Reading a table of crystals of three elements: band gap and effective hole mass

The band gap and effective hole mass of 8 crystals of three elements appear in the table that follows. They come from calculations with rVV10, carried out in VASP. It should be borne in mind that the atomic positions and cell shapes come from a prior relaxation with r2SCAN. The mean atomic mass is simply worked out from the formula, and so stands apart from the calculated values.

```
crystal   structure  mean atomic mass (u)  band gap (eV)  hole mass (mₑ)
Ga2InP3       I-4m2                    58            1.0            0.17
CaTiN2         P3m1                    29            1.6            0.71
Mg4As2Se      P-6m2                    47            0.5            0.46
Li7TaO6          R3                    23            4.5            1.17
Li7VO6           R3                    14            1.8            1.08
ZrSnO3         P4mm                    52            1.3            0.53
Li7NbO6          R3                    17            3.8            1.23
Lu2SO2         Ima2                    83            2.1            1.77
```

Crystals with a larger effective hole mass tend, on the whole, to have a larger band gap as well. This does not hold for every pair. Although the effective hole mass of Lu2SO2 (1.77 mₑ) is larger than that of Li7TaO6 (1.17 mₑ), the band gap of Lu2SO2 is smaller: 2.1 eV against 4.5 eV.